## Crystals of space group Cmmm that contain oxygen: Young's modulus, volume per atom and longitudinal speed of sound

The Young's modulus, volume per atom and longitudinal speed of sound below are computed values. We got them with PBEsol in VASP, for 13 crystals of space group Cmmm that contain oxygen.

```
crystal    Young's modulus (GPa)  volume per atom (Å³)  longitudinal speed of sound (km/s)
TiSi3O8                      428                 8.483                                10.9
SiGeO4                       413                 8.623                                 9.6
ZrSiO4                       325                10.296                                 9.2
ScAsO4                       268                10.632                                 8.4
HfSi2SnO8                    337                10.029                                 8.0
Mg3ZnS2O2                    155                13.718                                 7.1
IrRuO4                       275                10.447                                 6.7
YTaO4                        210                13.138                                 6.5
MgZnO2                        91                12.388                                 6.4
BaSrHf2O6                    256                13.930                                 6.1
IrWO4                        250                10.992                                 6.1
HgPt3O6                      189                11.870                                 5.0
Bi4TeSeO4                     97                19.095                                 3.7
```

The volume per atom and the Young's modulus mostly pull in opposite directions. The crystals with the larger volume per atom tend to have the lower Young's modulus. The trend isn't perfect. Compare BaSrHf2O6 with MgZnO2. Volume per atom: 13.930 Å³ and 12.388 Å³. Young's modulus: 256 GPa and 91 GPa. So BaSrHf2O6 has the larger volume per atom, but its Young's modulus is higher. Average the volume per atom over the 4 crystals that contain silicon. You get 9.358 Å³. Over the rest, 12.912 Å³.